The following table gives calculated values for 17 crystals of three elements: the elastic constant C13 and bulk modulus, obtained with PET-MAD-S 1.6 in UPET.

| crystal | C13 (GPa) | bulk modulus (GPa) |
|---|---|---|
| K4ZnAs2 (R-3m) | 7.2 | 17.5 |
| CaLiY6 (P-6m2) | 16.3 | 30.8 |
| CaWSe4 (I4_1/a) | 27.7 | 38.0 |
| Hg3SeS2 (I-4m2) | 46.9 | 51.0 |
| Sr2HfSe4 (I4/mmm) | 30.5 | 53.4 |
| GaInAs2 (P-4m2) | 44.4 | 58.2 |
| Na3Li2F5 (R-3m) | 36.9 | 59.0 |
| MgPbS2 (P4/mmm) | 29.2 | 64.8 |
| SrZnSi3 (I4mm) | 39.1 | 66.1 |
| Bi2SeO2 (I4/mmm) | 43.4 | 82.1 |
| Sr3P2O8 (R-3m) | 55.9 | 97.3 |
| Hf2Si3C5 (R3m) | 94.5 | 173.3 |
| HfZnO3 (R3c) | 116.7 | 179.5 |
| GeSiC2 (I-42d) | 117.7 | 192.9 |
| TaMo2N3 (R32) | 138.3 | 236.3 |
| TaVN (P3m1) | 182.7 | 243.0 |
| B5PN4 (R3m) | 112.6 | 292.7 |

On the whole, the elastic constant C13 and the bulk modulus rise together: where the elastic constant C13 is higher, the bulk modulus is mostly higher too. An exception can be seen in Hg3SeS2 and MgPbS2. With an elastic constant C13 of 46.9 GPa against 29.2 GPa, Hg3SeS2 has the higher elastic constant C13, and still its bulk modulus is lower: 51.0 GPa against 64.8 GPa for MgPbS2. Likewise, the tendency does not hold for GaInAs2 and SrZnSi3. GaInAs2 has the higher elastic constant C13 of the two (44.4 GPa, while SrZnSi3 has 39.1 GPa), and yet its bulk modulus (58.2 GPa) is lower than that of SrZnSi3 (66.1 GPa). The 3 crystals that contain nitrogen have a mean elastic constant C13 of 144.5 GPa. For the others, the mean is 50.5 GPa.